**Calculated mean nearest-neighbour distance, surface energy, density of states near the Fermi level and work function of films with (001) faces that contain tungsten**

The table lists the mean nearest-neighbour distance, surface energy, density of states near the Fermi level and work function of 16 films with (001) faces that contain tungsten. All values were calculated with PBE in GPAW.

\begin{tabular}{lrrrrrr}
\hline
crystal & crystal structure & film & mean nearest-neighbour distance (Å) & surface energy (J/m²) & DOS within 0.2 eV of the Fermi level (states/eV per atom) & work function (eV) \\
\hline
NbW(001) & P2\_1/m & 21.2 Å & 2.735 & 2.8 & 0.769 & 3.696 \\
W3Mo4(001) & C2/m & 15.7 Å & 2.665 & 3.2 & 0.736 & 3.804 \\
WMo6(001) & C2/m & 10.4 Å & 2.622 & 3.1 & 0.937 & 3.821 \\
W5Mo2(001) & C2/m & 15.8 Å & 2.673 & 3.4 & 0.673 & 3.902 \\
W2MoSi6(001) & C2/m & 8.9 Å & 2.534 & 2.7 & 0.496 & 4.077 \\
W(001) & bcc & 19.1 Å & 2.718 & 4.0 & 0.714 & 4.123 \\
WMo(001) & P2\_1/m & 20.7 Å & 2.678 & 3.0 & 0.628 & 4.149 \\
NbW2Si6(001) & C2/m & 13.5 Å & 2.566 & 2.5 & 0.437 & 4.234 \\
CoWP(001) & Pnma & 10.1 Å & 2.264 & 2.4 & 0.653 & 4.343 \\
TaW2Si6(001) & Fmmm & 13.8 Å & 2.585 & 2.2 & 0.476 & 4.378 \\
VW2Si6(001) & Fmmm & 6.8 Å & 2.517 & 2.2 & 0.740 & 4.440 \\
NbWMo(001) & Cmcm & 9.1 Å & 2.708 & 2.8 & 0.808 & 4.488 \\
WSi2(001) & I4/mmm & 15.6 Å & 2.585 & 2.5 & 0.392 & 4.495 \\
PdWSi(001) & Pnma & 14.9 Å & 2.461 & 1.7 & 0.526 & 4.630 \\
WSiGe(001) & C2/m & 6.1 Å & 2.617 & 1.4 & 0.655 & 4.771 \\
IrW(001) & Pmma & 14.6 Å & 2.720 & 2.5 & 0.804 & 5.084 \\
\hline
\end{tabular}

W(001) has the highest surface energy of the table, 4.0 J/m². WSiGe(001) has the lowest, 1.4 J/m². The work function and the surface energy tend to move in opposite directions. This holds for most entries. W(001) and NbW(001) go against this tendency. W(001) has the larger work function, 4.123 eV against 3.696 eV. Yet its surface energy is higher, 4.0 J/m² against 2.8 J/m². Compare W2MoSi6(001) with W(001). Their work functions nearly match, 4.077 eV against 4.123 eV. Their surface energies, 2.7 J/m² and 4.0 J/m², are clearly apart. Taken together, the 7 crystals that contain silicon average 2.2 J/m² in surface energy. The remaining crystals average 3.0 J/m².